Crystals that contain magnesium and their calculated Debye temperature, elastic constant C44 and elastic constant C12

Collected here are the Debye temperature, elastic constant C44 and elastic constant C12 of 14 crystals that contain magnesium. None of the values is taken from experiment, since each was obtained in a PET-OMat-S calculation with UPET.

```
crystal      structure  elastic Debye temperature (K)  C44 (GPa)  C12 (GPa)
BaSrMgReO6       F-43m                            449      77.75         90
MgCd5Te3Se3       P3m1                            171      11.73         32
Mg2Zn2SeS3        P3m1                            310      18.02         45
LiMg7            P-6m2                            401      18.98         21
MgGa2Se4         I-42m                            236      20.42         37
Mg2ZrSnS6           R3                            328      24.33         59
MgSiN2            P3m1                            788      65.20         97
NaMgSb          P4/nmm                            225      12.92          8
MgBeCd2S4         P3m1                            247      16.18         48
MgSnSe3            R-3                            226      16.31         44
LiMgPd2        Heusler                            308      49.09         69
Mg2Cd4Te3S3       P3m1                            192      11.82         34
MgZn2Se2S        I-4m2                            280      29.86         25
Mg5HgTe4Se2       P3m1                            180      10.62         31
```

The calculated Debye temperature reaches its largest value for MgSiN2, namely 788 K, and its smallest for MgCd5Te3Se3, namely 171 K. On the whole, the Debye temperature is higher where the elastic constant C44 is higher, even if not every pair of crystals follows this pattern.

One pair that departs from this trend is LiMgPd2 and LiMg7. Although the elastic constant C44 of LiMgPd2 is higher (49.09 GPa compared with 18.98 GPa), its Debye temperature of 308 K is lower than the 401 K found for LiMg7. Averaged over the 3 crystals that contain tellurium, the Debye temperature comes to 181 K, compared with 345 K for the others.